**Computed values: density, volume per atom and formation energy of crystals that contain antimony**

Below you will find 12 crystals that contain antimony. Their density, volume per atom and formation energy were calculated with PBEsol, and VASP 6.6.1 was the program used.

```json
[
  {"crystal": "Li9SbAs2 (Immm)", "density (g/cm³)": 3.1, "volume per atom (Å³)": 15.09, "formation energy (eV/atom)": -0.678},
  {"crystal": "TaSbSe5 (Cmcm)", "density (g/cm³)": 3.7, "volume per atom (Å³)": 44.95, "formation energy (eV/atom)": 0.022},
  {"crystal": "TaBi2SbO10 (P4mm)", "density (g/cm³)": 5.0, "volume per atom (Å³)": 20.76, "formation energy (eV/atom)": -1.162},
  {"crystal": "AlGa6SbAs6 (Cm)", "density (g/cm³)": 5.1, "volume per atom (Å³)": 23.53, "formation energy (eV/atom)": -0.280},
  {"crystal": "AlIn4Sb2As3 (Cm)", "density (g/cm³)": 5.4, "volume per atom (Å³)": 29.47, "formation energy (eV/atom)": -0.160},
  {"crystal": "Ga2In4Sb3As3 (Cm)", "density (g/cm³)": 5.6, "volume per atom (Å³)": 29.38, "formation energy (eV/atom)": -0.123},
  {"crystal": "GaInSb2 (I-42d)", "density (g/cm³)": 5.6, "volume per atom (Å³)": 31.46, "formation energy (eV/atom)": -0.093},
  {"crystal": "Li2BiSbO6 (P4/m)", "density (g/cm³)": 6.1, "volume per atom (Å³)": 12.06, "formation energy (eV/atom)": -1.360},
  {"crystal": "RhSb2Se8 (P-1)", "density (g/cm³)": 6.3, "volume per atom (Å³)": 23.31, "formation energy (eV/atom)": -0.159},
  {"crystal": "RuSbS (P2_1/c)", "density (g/cm³)": 7.8, "volume per atom (Å³)": 18.05, "formation energy (eV/atom)": -0.531},
  {"crystal": "Nb6SnSb (Pm-3)", "density (g/cm³)": 9.2, "volume per atom (Å³)": 18.05, "formation energy (eV/atom)": -0.286},
  {"crystal": "LuPdSb (half-Heusler)", "density (g/cm³)": 10.0, "volume per atom (Å³)": 22.22, "formation energy (eV/atom)": -1.077}
]
```

Looking down the column, TaSbSe5 has the largest volume per atom in the table (44.95 Å³), while Li2BiSbO6 has the smallest (12.06 Å³). Next, compare volume per atom and formation energy. In this table, a larger volume per atom usually goes along with a higher formation energy. Exceptions do occur, such as LuPdSb compared with Nb6SnSb. With 22.22 Å³ against 18.05 Å³, LuPdSb has the larger volume per atom, but its formation energy (-1.077 eV/atom) is lower than that of Nb6SnSb (-0.286 eV/atom). Another counterexample comes from TaBi2SbO10 and Li9SbAs2. If you look at the volume per atom, TaBi2SbO10 has the larger value (20.76 Å³ against 15.09 Å³). Now look at the formation energy. Here TaBi2SbO10 has -1.162 eV/atom and Li9SbAs2 has -0.678 eV/atom, so the formation energy of TaBi2SbO10 is lower than that of Li9SbAs2. Here is another way to group the data. Taking only the 3 crystals that contain indium, the mean volume per atom is 30.10 Å³. All the others give 22.00 Å³.